Computed net spin moment per atom and formation energy for a set of crystals that contain oxygen

The table lists the net spin moment per atom and formation energy of 17 crystals that contain oxygen, calculated with PBEsol in VASP 6.6.1.

```
crystal                    net moment per atom (μB)  formation energy (eV/atom)
LiNbMnO4 (P4_322)                             0.714                      -2.246
La2CoGeO6 (P4/mmm)                            0.153                      -2.479
VMn2PO7 (Cm)                                  0.909                      -2.099
Sr2NbRuO6 (C2/m)                              0.099                      -2.561
Mg2Cu2SiGeO8 (Imm2)                           0.143                      -1.945
Ti2CdNiO6 (R3)                                0.200                      -2.244
Fe2SiO4 (spinel)                              1.143                      -1.775
KEuHfNbO6 (P4/nmm)                            0.684                      -3.044
LaInNi2O6 (R3)                                0.071                      -1.707
LaNi3B4O12 (R32)                              0.150                      -1.941
Ni4O5 (Cmcm)                                  0.054                      -0.760
Ba2CuWO6 (Fm-3m)                              0.100                      -2.317
TiTaPb2O6 (P4/mmm)                            0.055                      -2.306
CaFeO3 (cubic perovskite)                     0.683                      -2.079
Fe2Sb2O7 (C2/m)                               0.747                      -1.146
Cu2P2O7 (C2/m)                                0.166                      -1.661
TiNi2SnO6 (R3)                                0.400                      -1.688
```

Ni4O5 has the highest formation energy in the table, -0.760 eV/atom. The lowest is that of KEuHfNbO6, -3.044 eV/atom. No clear relation between net spin moment per atom and formation energy appears in this table. Pair with matching net spin moment per atom but differing formation energy: Ni4O5 (0.054 μB, -0.760 eV/atom) and TiTaPb2O6 (0.055 μB, -2.306 eV/atom).